## Table of change in volume per atom and distance to the site's neighbours for point defects in crystals that contain niobium

For 14 point defects in crystals that contain niobium, the change in volume per atom and distance to the site's neighbours were calculated with r2SCAN in the unnamed code and are given in the table.

| crystal | crystal structure | defect | change in volume (%) | mean distance to neighbours (Å) |
|---|---|---|---|---|
| Nb2O5 | C2/c | 12.5% V | −1.6 | 1.9273 |
| NbTl3S4 | I-43m | 8.33% Hg | −1.3 | 2.9728 |
| YNbO4 | P2/c | Ti-doped, cell of 24 atoms | −1.2 | 2.3424 |
| NbB2 | P6/mmm | Ti-doped, cell of 24 atoms | −0.9 | 2.4147 |
| Nb2GaC | P6_3/mmc | Ti-doped, cell of 32 atoms | −0.4 | 2.1317 |
| NbIr | P4/mmm | Mo-doped, cell of 32 atoms | −0.3 | 2.7690 |
| Hf2Ta3Nb3C8 | Cm | 6.25% O | 0.0 | 2.3547 |
| TiNb2Mo3 | P4/mmm | Ta-doped, cell of 24 atoms | 0.0 | 2.7761 |
| Ta4NbN5 | P-6m2 | 5% C | 0.3 | 2.2216 |
| Nb2AlC | P6_3/mmc | Hf-doped, cell of 32 atoms | 0.6 | 2.2289 |
| TaNbP2 | Pc | Ge-doped, cell of 32 atoms | 0.7 | 2.5906 |
| TiNb3N4 | Imm2 | 12.5% C | 0.9 | 2.2012 |
| NbWSi2C4 | P3m1 | B-doped, cell of 32 atoms | 0.9 | 2.0947 |
| LiNbO3 | R3c | Br-doped, cell of 40 atoms | 5.8 | 2.5292 |

Distance to the site's neighbours ranges from 1.9273 Å for Nb2O5 with 12.5% V to 2.9728 Å for NbTl3S4 with 8.33% Hg. Sorting by change in volume per atom gives no recognisable order in distance to the site's neighbours.